The table holds calculated formation energy and density of states near the Fermi level. It covers 11 crystals of space group P4/nmm. The method is r2SCAN, and the program is VASP. The mean atomic mass follows directly from the formula of each crystal.

| crystal | formation energy (eV/atom) | DOS within 0.2 eV of the Fermi level (states/eV per atom) | mean atomic mass (u) |
|---|---|---|---|
| TaCu | 0.16 | 0.88 | 122.25 |
| PdWGe | 0.06 | 0.59 | 120.96 |
| NaAlGe | -0.27 | 0.09 | 40.87 |
| NaZnBi | -0.28 | 0.11 | 99.12 |
| CaBe2Ge2 | -0.31 | 0.12 | 40.67 |
| NbAlC | -0.32 | 0.45 | 43.97 |
| TaSiAs | -0.54 | 0.24 | 94.65 |
| HfVSi | -0.78 | 0.40 | 85.84 |
| LaPd2Sb2 | -0.97 | 0.35 | 119.05 |
| BaCuTe2 | -1.08 | 0.21 | 114.02 |
| LuS2 | -1.81 | 0.13 | 79.70 |

The formation energy ranges from -1.81 eV/atom for LuS2 to 0.16 eV/atom for TaCu. The formation energy does not follow the density of states near the Fermi level in any clear way here. The mean formation energy is -0.17 eV/atom for the 3 crystals that contain germanium. For the remaining crystals it is -0.70 eV/atom.